Density and volume per atom for a set of crystals of space group Pmmm

Listed are 8 crystals of space group Pmmm together with their density and volume per atom. The numbers come from calculations with PET-OMAD-S, run in UPET 0.3.1. The mean atomic mass column is derived from the formula and is not a computed property.

| crystal | density (g/cm³) | volume per atom (Å³) | mean atomic mass (u) |
|---|---|---|---|
| HfTa3Si4 | 10.9 | 15.83 | 104.2 |
| Ta3NbSi4 | 10.1 | 15.44 | 93.5 |
| TiTaNb2 | 10.0 | 17.22 | 103.7 |
| Pb6Te3SeS2 | 8.1 | 30.33 | 147.4 |
| SrSiGePbO6 | 7.7 | 10.54 | 49.2 |
| Zn3TeC | 6.5 | 17.08 | 67.2 |
| ZrTi2NbSi4 | 5.3 | 15.42 | 49.0 |
| CsGeI2Br | 4.8 | 37.26 | 107.8 |

The mean atomic mass mostly follows the volume per atom. Crystals whose volume per atom is larger generally show a higher mean atomic mass. The trend does not hold for TiTaNb2 compared with HfTa3Si4. Although TiTaNb2 has the larger volume per atom, 17.22 Å³ against 15.83 Å³, its mean atomic mass of 103.7 u is lower than the 104.2 u of HfTa3Si4.

The largest volume per atom in the table belongs to CsGeI2Br, at 37.26 Å³. At the other end, SrSiGePbO6 has the smallest volume per atom, at 10.54 Å³. A mean volume per atom of 14.31 Å³ is found for the 4 crystals that contain silicon, against 25.47 Å³ for the remaining ones.